17 cobalt vacancies are listed below with their maximum shift of a host atom and outward shift of the neighbours. All values were calculated with MACE-MPA-0 in MACE.

| crystal | crystal structure | defect | max. shift of a host atom (Å) | mean outward shift of neighbours (Å) |
|---|---|---|---|---|
| Na2CoSnO4 | C2/m | Co vacancy, cell of 31 atoms | 0.267 | 0.2 |
| LuYCo4 | F-43m | Co vacancy, cell of 23 atoms | 0.105 | 0.1 |
| V3Co | Pm-3n | Co vacancy, cell of 31 atoms | 0.043 | 0.0 |
| ScCoTe | P-43m | Co vacancy, cell of 23 atoms | 0.390 | 0.0 |
| CoRh | WC type | Co vacancy, cell of 35 atoms | 0.062 | 0.0 |
| HfCo4Mo | F-43m | Co vacancy, cell of 23 atoms | 0.185 | 0.0 |
| TaCo3 | Cu3Au type | Co vacancy, cell of 31 atoms | 0.067 | 0.0 |
| Al2CoRu | P4/mmm | Co vacancy, cell of 31 atoms | 0.040 | 0.0 |
| FeCo | R-3m | Co vacancy, cell of 31 atoms | 0.066 | 0.0 |
| Nb4Co4Sn3Pb | P-43m | Co vacancy, cell of 23 atoms | 0.153 | 0.0 |
| Co2PdPtSi4 | Pm | Co vacancy (next to 2 Co, 2 Pt and 6 Si), cell of 31 atoms | 0.257 | 0.0 |
| AlCo | CsCl type | Co vacancy, cell of 31 atoms | 0.049 | 0.0 |
| Al3Co2Ni | P-3m1 | Co vacancy, cell of 35 atoms | 0.078 | 0.0 |
| Th2Co17 | R-3m | Co vacancy (site 3 of 4), cell of 37 atoms | 0.082 | -0.1 |
| Al3FeCo4 | Im-3m | Co vacancy, cell of 31 atoms | 0.065 | -0.1 |
| Co3NiSi8 | I4/mmm | Co vacancy (site 1 of 2), cell of 23 atoms | 0.092 | -0.1 |
| Mn2CoSi | F-43m | Co vacancy, cell of 31 atoms | 0.328 | -0.1 |

No clear relation between the outward shift of the neighbours and the maximum shift of a host atom is seen in this table.